### Calculated formation energy, density of states near the Fermi level, Fermi velocity and lattice parameter a of crystals of the CdI2 type

Listed are 8 crystals of the CdI2 type together with their formation energy, density of states near the Fermi level, Fermi velocity and lattice parameter a. The numbers come from calculations with rVV10, run in the unnamed plane-wave code.

| crystal | formation energy (eV/atom) | DOS within 0.2 eV of the Fermi level (states/eV per atom) | mean Fermi velocity (×10⁵ m/s) | a (Å) |
|---|---|---|---|---|
| FeBr2 | -0.6653 | 1.0 | 1.230 | 3.747 |
| Al2Ni | -0.3077 | 0.4 | 5.731 | 2.802 |
| Al2Ru | -0.2840 | 0.6 | 4.940 | 2.891 |
| VTe2 | -0.2407 | 0.9 | 1.855 | 3.752 |
| Al2Co | -0.2201 | 0.6 | 4.661 | 2.778 |
| WTe2 | 0.2154 | 0.4 | 3.507 | 3.591 |
| ReTe2 | 0.3550 | 0.7 | 3.200 | 3.841 |
| Se2C | 1.3982 | 0.7 | 5.271 | 3.155 |

The Fermi velocity mostly runs against the lattice parameter a. Crystals whose lattice parameter a is larger generally show a lower Fermi velocity. The trend does not hold for ReTe2 compared with FeBr2. Although ReTe2 has the larger lattice parameter a, 3.841 Å against 3.747 Å, its Fermi velocity of 3.200 ×10⁵ m/s is higher than the 1.230 ×10⁵ m/s of FeBr2. There is also an exception in Se2C relative to Al2Co. Its lattice parameter a of 3.155 Å is larger than the 2.778 Å of Al2Co, but its Fermi velocity of 5.271 ×10⁵ m/s is higher than Al2Co's 4.661 ×10⁵ m/s. Of all entries, ReTe2 has the largest lattice parameter a (3.841 Å) and Al2Co has the smallest lattice parameter a (2.778 Å). Averaged over the 3 crystals that contain aluminium, the lattice parameter a is 2.824 Å, compared with 3.617 Å for the rest.